UPET 0.3.1 calculations with PET-OMAD-S gave the substitution energy, distance to the site's neighbours and change in volume per atom of the 8 phosphorus-doped crystals that contain carbon tabulated below.

| crystal | crystal structure | defect | substitution energy (eV) | mean distance to neighbours (Å) | change in volume (%) |
|---|---|---|---|---|---|
| Si2Ge2SnC | P3m1 | P-doped, cell of 24 atoms | -1.264 | 2.2545 | 4.3 |
| Mg2Ag2CO | R3m | P-doped, −0.8% biaxial strain in the (0001) plane, cell of 24 atoms | -2.265 | 2.4605 | 2.2 |
| HfNbAlC | P-3m1 | P-doped, cell of 32 atoms | 0.659 | 2.3339 | 2.6 |
| Si4GeC3 | Amm2 | P-doped, cell of 32 atoms | -1.537 | 2.1706 | -1.1 |
| TaSiC2 | R3m | P-doped, cell of 28 atoms | -0.199 | 2.2948 | 3.1 |
| Hf6C5 | C2/m | P-doped, cell of 33 atoms | 0.309 | 2.4416 | 2.3 |
| SiC | zinc blende | P-doped, cell of 32 atoms | 0.599 | 1.8202 | -0.7 |
| NbC | I4/mmm | P-doped, +1.6% biaxial strain in the (001) plane, cell of 32 atoms | 0.601 | 2.4337 | 1.5 |

Across these crystals, change in volume per atom and distance to the site's neighbours vary without a clear connection. The distance to the site's neighbours ranges from 1.8202 Å for P-doped SiC to 2.4605 Å for P-doped Mg2Ag2CO.

Defect energies are for neutral defects, with atoms exchanged with the pure elements.